### Point defects in crystals that contain indium: maximum gap near the Fermi level and outward shift of the neighbours

Using r2SCAN in the unnamed code, we calculated the maximum gap near the Fermi level and outward shift of the neighbours of 13 point defects in crystals that contain indium, and the results are listed below.

| crystal | crystal structure | defect | max. gap near the Fermi level (eV) | mean outward shift of neighbours (Å) |
|---|---|---|---|---|
| Ga2In4As3P3 | Cm | P vacancy (site 3 of 3), cell of 35 atoms | 0.43 | -0.109 |
| ScAlGaInO6 | R3 | Al-on-Sc antisite, cell of 40 atoms | 3.77 | -0.127 |
| YScInN3 | P3m1 | N vacancy (site 4 of 6), cell of 35 atoms | 0.99 | 0.125 |
| In4SeS5 | C2 | S-on-Se antisite, cell of 40 atoms | 0.76 | -0.067 |
| Al2InSb3 | Cm | Al-on-In antisite (site 2 of 2), cell of 24 atoms | 1.26 | -0.107 |
| AlGa3In2As6 | Cm | In vacancy (site 2 of 2), cell of 35 atoms | 0.62 | -0.301 |
| In4AsP3 | P-43m | As vacancy, cell of 31 atoms | 0.94 | -0.270 |
| GaInS3 | R3c | Ga-on-In antisite, cell of 40 atoms | 0.76 | -0.104 |
| InAlN2 | I-42d | Al-on-In antisite, cell of 32 atoms | 1.95 | -0.194 |
| GaInS2 | – | In vacancy, sheet, cell of 35 atoms | 1.77 | -0.401 |
| AlIn2N3 | Cm | N vacancy (site 4 of 6), cell of 23 atoms | 1.48 | -0.115 |
| InCuSe2 | I-42d | Se vacancy, cell of 31 atoms | 0.42 | 0.075 |
| ZnAlInO4 | R3m | Zn vacancy, cell of 48 atoms | 2.42 | 0.118 |

Of all entries, the N vacancy in YScInN3 has the largest outward shift of the neighbours at 0.125 Å, and the In vacancy in GaInS2 has the smallest outward shift of the neighbours at -0.401 Å. In this table, maximum gap near the Fermi level and outward shift of the neighbours show no clear relation to each other. A mean outward shift of the neighbours of -0.208 Å applies to the 5 crystals that contain gallium, against -0.054 Å for all other entries.